Calculated outward shift of the neighbours, maximum gap near the Fermi level and defect formation energy (method r2SCAN, code VASP) are tabulated for 11 point defects in crystals that contain scandium.

| crystal | crystal structure | defect | mean outward shift of neighbours (Å) | max. gap near the Fermi level (eV) | defect formation energy (eV) |
|---|---|---|---|---|---|
| MgSc2S4 | spinel | Mg-on-S antisite, cell of 28 atoms | 0.562 | 0.95 | 4.990 |
| ScAl2InN4 | P3m1 | Sc vacancy, cell of 31 atoms | 0.130 | 0.95 | 9.691 |
| YSc5N6 | C2/m | N vacancy (next to 6 Sc), cell of 35 atoms | 0.089 | 0.31 | 3.951 |
| ScInN2 | Pmc2_1 | In-on-Sc antisite, cell of 32 atoms | 0.055 | 1.98 | 3.651 |
| Sc4InN5 | R-3m | In-on-Sc antisite (site 2 of 2), cell of 30 atoms | 0.051 | 1.05 | 4.630 |
| Sc2Ni2BiSb | R3m | Sb-on-Sc antisite (10-fold site), cell of 24 atoms | 0.036 | 0.30 | 3.400 |
| MgScGaO4 | Imma | O vacancy (next to 2 Ga, 1 Mg and 1 Sc), cell of 27 atoms | -0.012 | 2.79 | 5.983 |
| YSc2InN4 | P2/m | In-on-Y antisite, cell of 32 atoms | -0.017 | 1.38 | 4.068 |
| YSc2In2N5 | R3m | Sc-on-In antisite (site 1 of 2), cell of 30 atoms | -0.037 | 1.22 | -4.258 |
| ScAl2GaO6 | R3 | O vacancy (site 1 of 2), cell of 39 atoms | -0.050 | 2.45 | 6.871 |
| LaScSi2O7 | C2 | Si vacancy, cell of 32 atoms | -0.156 | 2.91 | 13.202 |

The Si vacancy in LaScSi2O7 marks the upper end of the maximum gap near the Fermi level range with 2.91 eV, and the Sb-on-Sc antisite in Sc2Ni2BiSb the lower end with 0.30 eV. Maximum gap near the Fermi level and outward shift of the neighbours mostly move in opposite directions in this set.

The Mg-on-S antisite in MgSc2S4 has a larger maximum gap near the Fermi level than the Sb-on-Sc antisite in Sc2Ni2BiSb, 0.95 eV against 0.30 eV, but a larger outward shift of the neighbours, 0.562 Å against 0.036 Å. This runs against the trend. Crystals that contain oxygen, 3 in total, average 2.72 eV in maximum gap near the Fermi level. The remaining crystals average 1.02 eV. The defects are neutral, and their energies are for atoms exchanged with the pure elements.